Crystals that contain indium and their calculated effective hole mass and band gap

Each row is one of 6 crystals that contain indium, and the columns give the effective hole mass and band gap. The numbers are calculated, using mBJ as implemented in VASP. The crystal structures were relaxed beforehand with r2SCAN, and these calculations start from those structures.

| crystal | structure | hole mass (mₑ) | band gap (eV) |
|---|---|---|---|
| InCdSbS | R3m | 0.18 | 0.611 |
| In6WO12 | R-3 | 2.55 | 4.037 |
| AlInAg2Te4 | I-4 | 0.39 | 1.390 |
| Sc3InN4 | P2_1/m | 0.60 | 1.742 |
| In2BN3 | P6_3mc | 0.40 | 1.275 |
| AlGaIn4N6 | Cm | 0.50 | 1.678 |

- Of all the crystals here, In6WO12 has the largest effective hole mass, at 2.55 mₑ, and InCdSbS has the smallest, at 0.18 mₑ.
- Roughly speaking, the crystals that have the larger band gap are also the ones with the larger effective hole mass, though there are exceptions.
- Not every pair fits. For AlInAg2Te4 the band gap is 1.390 eV and for In2BN3 it is 1.275 eV, so AlInAg2Te4 is ahead there. Its effective hole mass, however, is smaller: 0.39 mₑ for AlInAg2Te4, 0.40 mₑ for In2BN3.